Computed distance to the site's neighbours and change in volume per atom across point defects in crystals that contain tin

In the following table, 11 point defects in crystals that contain tin are compared by their distance to the site's neighbours and change in volume per atom, each value calculated with SevenNet-l3i5 in SevenNet.

```
crystal     crystal structure                      defect  mean distance to neighbours (Å)  change in volume (%)
SiGeSn2                  P3m1  Sb-doped, cell of 32 atoms                            2.858                  1.87
Ni20Sn3B6               Fm-3m  Fe-doped, cell of 29 atoms                            2.084                  0.16
Sn4TeSe2S5                 Cm   P-doped, cell of 24 atoms                            2.583                 -1.13
SnPb3Se4                Pm-3m                    12.5% Cl                            3.138                  0.73
CdCu2SnTe4              I-42m  Pd-doped, cell of 32 atoms                            2.635                  0.08
Si4Ge3Sn                 P3m1   B-doped, cell of 32 atoms                            2.098                 -3.09
Zn3Al2SnO8                 Cm  Pb-doped, cell of 28 atoms                            2.228                  6.96
SnC                    P6_3mc   B-doped, cell of 36 atoms                            2.246                  0.51
SiSn3O8                   R-3  Cl-doped, cell of 24 atoms                            2.433                 12.50
Cu2HgSnTe4              I-42m                      10% Pb                            3.086                  2.78
Ge7Sn                    Amm2                    7.14% As                            2.575                  1.14
```

Cl-doped SiSn3O8 has the largest change in volume per atom in the table, 12.50 %, and B-doped Si4Ge3Sn the smallest change in volume per atom, -3.09 %. As far as this table shows, the distance to the site's neighbours cannot be told from the change in volume per atom.